Outward shift of the neighbours and maximum shift of a host atom for a set of niobium vacancies

For 9 niobium vacancies, we calculated the outward shift of the neighbours and maximum shift of a host atom with r2SCAN as implemented in VASP.

| crystal | crystal structure | defect | mean outward shift of neighbours (Å) | max. shift of a host atom (Å) |
|---|---|---|---|---|
| TaNbC2 | P2/m | Nb vacancy (site 2 of 2), cell of 23 atoms | 0.04 | 0.087 |
| Nb2PdS6 | – | Nb vacancy, sheet, cell of 26 atoms | 0.04 | 1.603 |
| HfNb2O6 | P4_2/mnm | Nb vacancy, cell of 35 atoms | 0.14 | 0.293 |
| ZrHfNbN3 | I4mm | Nb vacancy, cell of 29 atoms | 0.06 | 0.110 |
| NbP | I4_1md | Nb vacancy, cell of 35 atoms | -0.01 | 0.061 |
| NbPbO3 | cubic perovskite | Nb vacancy, cell of 39 atoms | 0.09 | 0.330 |
| TaNb5As6 | P-6m2 | Nb vacancy (site 2 of 3), cell of 35 atoms | -0.02 | 0.052 |
| Li2TaNbO6 | R3 | Nb vacancy, cell of 39 atoms | 0.25 | 0.664 |
| Nb3Ge | Pm-3n | Nb vacancy, cell of 31 atoms | 0.00 | 0.208 |

The outward shift of the neighbours is largest for the Nb vacancy in Li2TaNbO6 and smallest for the Nb vacancy in TaNb5As6. Crystals with a larger outward shift of the neighbours tend to have a larger maximum shift of a host atom as well.

The tendency does not hold for the Nb vacancy in HfNb2O6 and the Nb vacancy in Nb2PdS6. Although the Nb vacancy in HfNb2O6 has a larger outward shift of the neighbours, 0.14 Å compared with 0.04 Å, its maximum shift of a host atom of 0.293 Å is smaller than the 1.603 Å of the Nb vacancy in Nb2PdS6. The mean outward shift of the neighbours is 0.16 Å among the 3 crystals that contain oxygen and 0.02 Å among the others.